**Computed density and volume per atom for crystals that contain niobium**

Using PBE as implemented in VASP 6.6.1, we computed the density and volume per atom of 19 crystals that contain niobium. The table below summarizes these values. The mean atomic mass in the table is not a calculated result, but follows directly from the chemical formula.

```
crystal             density (g/cm³)  mean atomic mass (u)  volume per atom (Å³)
HfNb2O5 (P4/mmm)                9.0                  55.5                  10.3
ZrNb2C3 (P-3m1)                 7.3                  52.2                  11.8
NbSiO4 (Amm2)                   4.3                  30.8                  11.9
NbSnH2 (P4/mmm)                 7.2                  53.4                  12.2
ZrNb2N3 (Cmmm)                  6.9                  53.2                  12.8
NbAl2F3 (R-3m)                  4.2                  34.0                  13.5
Nb3N4 (P-43m)                   5.3                  47.8                  14.9
NbCuP2 (P-6m2)                  5.9                  54.6                  15.3
TiNb2As3 (P6/mmm)               6.8                  76.4                  18.8
Nb3Sn (Cu3Au type)              8.7                  99.4                  18.9
NbSb (wurtzite)                 8.0                 107.3                  22.2
NbCl (Pmma)                     4.7                  64.2                  22.5
CaNb (R-3m)                     4.6                  66.5                  23.8
NbSb3 (Cu3Au type)              7.9                 114.5                  24.1
Zr2NbTe4 (P-3m1)                7.2                 112.3                  26.0
RbNbTe2 (P-6m2)                 6.0                 108.4                  29.9
Cs2NbSi6 (R-3)                  3.1                  58.6                  31.8
Rb2NbSb2 (I4/mmm)               4.7                 101.5                  36.1
Nb2SnSe (P4/mmm)                4.3                  95.9                  37.4
```

As a rule, though not without exceptions, a higher mean atomic mass goes along with a larger volume per atom in this set. The trend does not hold for NbSb and Cs2NbSi6. Although the mean atomic mass of NbSb, 107.3 u, is higher than that of Cs2NbSi6, 58.6 u, its volume per atom is smaller, at 22.2 Å³ against 31.8 Å³. The values of the volume per atom span from 10.3 Å³, found for HfNb2O5, to 37.4 Å³, found for Nb2SnSe. Of the entries, 3 crystals contain antimony, and their mean volume per atom is 27.5 Å³, whereas the remaining crystals average 19.5 Å³.